Table of density, minimum direct gap and volume per atom for crystals that contain germanium

For 11 crystals that contain germanium, the density, minimum direct gap and volume per atom were calculated at the r2SCAN level using VASP. The results are collected in the following table. The mean atomic mass follows from the formula alone and is not computed.

```
crystal         structure  mean atomic mass (u)  density (g/cm³)  minimum direct gap (eV)  volume per atom (Å³)
Ba2GeSnO6          P4/mmm                  56.2            7.123                    1.070                  13.1
ZrGeO4             I4_1/a                  38.0            5.973                    4.668                  10.6
Ge3Sn3N8               Pm                  49.0            5.701                    1.135                  14.3
SiGeO4               Pnc2                  27.5            5.425                    4.199                   8.4
MgGeO3                R32                  29.0            5.013                    3.882                   9.6
SiGe9                 R3m                  68.2            5.013                    0.538                  22.6
Mg3CdSi2Ge2N8          P1                  31.2            4.498                    3.305                  11.5
GeSeS          I2_12_12_1                  61.2            3.887                    2.307                  26.2
Si9Ge7               P3m1                  47.6            3.727                    0.638                  21.2
Si3Ge                Cmcm                  39.2            3.148                    0.767                  20.7
SiGeO4               P6_3                  27.5            2.770                    5.200                  16.5
```

Reading down the minimum direct gap column, the largest value is that of SiGeO4 (P6_3), 5.200 eV, and the smallest value is that of SiGe9, 0.538 eV. As a rule, though not without exception, a crystal with a higher mean atomic mass has a smaller minimum direct gap.

Compare GeSeS and Si9Ge7: the mean atomic mass is 61.2 u for GeSeS and 47.6 u for Si9Ge7, so GeSeS has the higher mean atomic mass. Its minimum direct gap, however, is larger: 2.307 eV against 0.638 eV. The mean minimum direct gap is 3.804 eV over the 5 crystals that contain oxygen and 1.448 eV over the rest.